**Calculated c-axis product of resistivity and mean free path, Drude plasma energy and volume per atom for crystals that contain molybdenum**

We calculated the c-axis product of resistivity and mean free path, Drude plasma energy and volume per atom of 9 crystals that contain molybdenum with r2SCAN, using the unnamed plane-wave code, and list them in the table.

| crystal | c-axis product of resistivity and mean free path (×10⁻¹⁶ Ω m²) | Drude plasma energy (eV) | volume per atom (Å³) |
|---|---|---|---|
| TaW2Mo (P4mm) | 8.9 | 7.12 | 16.27 |
| TaW2Mo3 (P4/mmm) | 8.7 | 7.00 | 16.05 |
| W3Mo2 (R-3m) | 7.8 | 7.72 | 15.80 |
| IrMo3 (P-6m2) | 9.0 | 6.35 | 15.35 |
| RuMo2 (I4/mmm) | 6.6 | 7.36 | 15.15 |
| WMoSi (R3m) | 5.6 | 6.75 | 14.95 |
| Mo2SiP (P-6m2) | 12.8 | 4.44 | 14.60 |
| WMoSi4 (P4/mmm) | 48.4 | 2.47 | 13.39 |
| Mo2PN (P-6m2) | 6.9 | 4.99 | 12.11 |

The largest volume per atom belongs to TaW2Mo (16.27 Å³) and the smallest to Mo2PN (12.11 Å³). On the whole, the Drude plasma energy is higher where the volume per atom is larger, although the rule is not strict. Not every pair fits, however. Compared with W3Mo2, TaW2Mo has the larger volume per atom, 16.27 Å³ against 15.80 Å³, and still its Drude plasma energy of 7.12 eV is lower than the 7.72 eV of W3Mo2. TaW2Mo3 and RuMo2 likewise break the trend: TaW2Mo3 has the larger volume per atom (16.05 Å³ against 15.15 Å³), yet its Drude plasma energy of 7.00 eV is lower than the 7.36 eV found for RuMo2.